Computed values of bulk modulus, formation energy and volume per atom for crystals of space group P6/mmm

Listed here are 15 crystals of space group P6/mmm together with their bulk modulus, formation energy and volume per atom, each value having been calculated at the MACE-MPA-0 level in MACE 0.3.16.

| crystal | bulk modulus (GPa) | formation energy (eV/atom) | volume per atom (Å³) |
|---|---|---|---|
| BaPb5 | 28.9 | -0.22 | 33.88 |
| LaGa2 | 62.7 | -0.72 | 24.18 |
| KMg9Co2 | 24.3 | 0.11 | 23.84 |
| Ge2Sn | 58.5 | 0.24 | 22.16 |
| RhPb | 110.5 | -0.06 | 21.55 |
| Li2LaAl3 | 54.4 | -0.31 | 19.42 |
| ScPt5 | 190.5 | -0.50 | 17.90 |
| GdRu3Si2 | 173.9 | -0.68 | 16.46 |
| NbIr6Ge6 | 235.1 | -0.11 | 15.80 |
| NbRh6Ge6 | 187.4 | -0.39 | 15.60 |
| GaCo3Ge2 | 157.3 | -0.27 | 13.93 |
| YMn6Si4Ge2 | 118.8 | -0.40 | 13.77 |
| NbCo6Ge6 | 176.5 | -0.22 | 13.13 |
| ZrCo6Si6 | 202.5 | -0.58 | 12.05 |
| HfCo3P2 | 229.7 | -0.74 | 11.84 |

A larger volume per atom is usually accompanied by a lower bulk modulus in this table. An exception is ScPt5 compared with YMn6Si4Ge2. Its volume per atom is larger: 17.90 Å³ versus 13.77 Å³. Its bulk modulus is higher: 190.5 GPa versus 118.8 GPa. NbIr6Ge6 and NbCo6Ge6 also run against the tendency: the volume per atom is larger for NbIr6Ge6, at 15.80 Å³ compared with 13.13 Å³, while the bulk modulus of NbIr6Ge6, 235.1 GPa, is higher than that of NbCo6Ge6, 176.5 GPa. In the series NbCo6Ge6 176.5 GPa, NbRh6Ge6 187.4 GPa, NbIr6Ge6 235.1 GPa, where a single element is replaced by the next one down its group, the bulk modulus increases at every step. The extremes of the bulk modulus in this set are NbIr6Ge6, at 235.1 GPa, and KMg9Co2, at 24.3 GPa, the former being the highest and the latter the lowest.